Using UPET at the PET-MAD-S 1.6 level, I obtained the outward shift of the neighbours, maximum shift of a host atom and defect formation energy for 6 titanium vacancies in crystals that contain oxygen, as tabulated below.

```
crystal    crystal structure                                      defect  mean outward shift of neighbours (Å)  max. shift of a host atom (Å)  defect formation energy (eV)
TiIrO4                  Cmmm                Ti vacancy, cell of 23 atoms                                 0.182                          0.225                         10.14
Ba2TiNbO6             P4/mmm                Ti vacancy, cell of 39 atoms                                 0.233                          0.301                          4.88
Ti2O               CdI2 type                Ti vacancy, cell of 26 atoms                                 0.097                          0.097                          2.56
Ti3NbO8                 Cmmm  Ti vacancy (site 2 of 2), cell of 23 atoms                                 0.137                          0.189                         10.20
PbTiO3                  P4mm                Ti vacancy, cell of 29 atoms                                 0.257                          1.228                         13.90
BaTi2PbO6               P4mm                Ti vacancy, cell of 29 atoms                                 0.262                          1.443                         13.38
```

I find that the ranking by outward shift of the neighbours matches the ranking by maximum shift of a host atom without exception. Of all entries, the Ti vacancy in BaTi2PbO6 has the largest outward shift of the neighbours (0.262 Å) and the Ti vacancy in Ti2O the smallest (0.097 Å).